Crystals that contain iron: degree of spin polarisation near the Fermi level and net spin moment per atom

Using VASP 6.6.1 at the MS2 level, the degree of spin polarisation near the Fermi level and net spin moment per atom were obtained for 16 crystals that contain iron. They are listed below. The crystal structures had previously been relaxed with PBE.

```
crystal,structure,degree of spin polarisation (%),net moment per atom (μB)
FeCo,CsCl type,39,2.368
Mn2FeIr,Heusler,84,1.764
FeNi,P4mm,54,1.699
FeB,Pnma,56,0.594
FePt3,Cu3Au type,24,1.098
K2FeCuBr6,P4/mmm,28,0.318
Ca2FeMoBi4,P-4m2,9,0.395
FeCoB2,Amm2,21,0.421
FeCu2SnSe4,I-42m,20,0.484
FePt2,P-3m1,35,1.253
Y4MgScFe2,R-3m,29,0.445
FeNi,R-3m,68,1.716
FeCo3,Cu3Au type,57,1.969
FeCuSe2,P3m1,44,0.990
FeCo2,P-3m1,60,2.017
Fe2Ni5Pt,Pmmm,52,1.323
```

- Of all the entries, Mn2FeIr has the highest degree of spin polarisation near the Fermi level, at 84 %. The lowest is that of Ca2FeMoBi4, at 9 %.
- There is a general tendency for the net spin moment per atom to increase with the degree of spin polarisation near the Fermi level.
- The tendency does not hold for FeB and FeCo. Although FeB has the higher degree of spin polarisation near the Fermi level of the two (56 %, 39 %), its net spin moment per atom of 0.594 μB is smaller than the 2.368 μB of FeCo.
- The mean degree of spin polarisation near the Fermi level is 58 % over the 3 crystals that contain nickel and 39 % over the remainder.